Calculated effective hole mass and effective electron mass for crystals of space group P3m1

We ran GLLB-SC calculations in GPAW for 10 crystals of space group P3m1, and the table gives their effective hole mass and effective electron mass. All structures used here come from a prior relaxation with PBE. The mean atomic mass is not a result of the calculations. It follows directly from the formula.

| crystal | hole mass (mₑ) | electron mass (mₑ) | mean atomic mass (u) |
|---|---|---|---|
| ZnCd2TeSe2 | 0.22 | 0.09 | 95.96 |
| Zn6Te2Se3S | 0.27 | 0.11 | 76.37 |
| MgZnCdTe3 | 0.29 | 0.12 | 97.48 |
| BeCd2TeSe2 | 0.30 | 0.13 | 86.56 |
| AlGaInP3 | 0.29 | 0.14 | 50.74 |
| Zn2Hg3PbS6 | 0.42 | 0.15 | 94.34 |
| MgZnCdS3 | 0.59 | 0.21 | 49.71 |
| Al3As2P | 0.32 | 0.34 | 43.63 |
| Al4InBN6 | 0.85 | 0.50 | 26.47 |
| ScAl4BN6 | 0.97 | 1.63 | 20.64 |

In most pairs, the crystal with the larger effective hole mass also has the larger effective electron mass. The tendency does not hold for BeCd2TeSe2 and AlGaInP3. The effective hole mass of BeCd2TeSe2 is larger, at 0.30 mₑ against 0.29 mₑ, but its effective electron mass is smaller: 0.13 mₑ against 0.14 mₑ. The largest effective electron mass in the table belongs to ScAl4BN6, at 1.63 mₑ. At the other end is ZnCd2TeSe2, with 0.09 mₑ.

Not all of the crystals listed here are necessarily possible to make, and calculations of this kind cannot tell. Some exist only on paper.